Calculations with r2SCAN+D3(BJ), carried out in VASP, provide the minimum direct gaps of the 6 crystals that contain lanthanum listed in the table below. The crystal structures used in these calculations had previously been relaxed with PBE. It should be kept in mind that the mean atomic mass follows from the formula and is therefore not an outcome of the calculations.

| crystal | structure | minimum direct gap (eV) | mean atomic mass (u) |
|---|---|---|---|
| LaBiTe3 | Cmcm | 0.31 | 146 |
| La2ZnP2Te | P-6m2 | 1.90 | 89 |
| KLaSn2O6 | P4/mmm | 2.28 | 51 |
| LaInO3 | Pnma | 3.28 | 60 |
| La2O3 | P-3m1 | 4.36 | 65 |
| LaLuAl2O6 | I-42m | 4.36 | 46 |

On the whole, the mean atomic mass is lower where the minimum direct gap is larger. La2O3 departs from this tendency: its minimum direct gap is larger than that of KLaSn2O6 (4.36 eV against 2.28 eV), yet its mean atomic mass is higher (65 u against 51 u).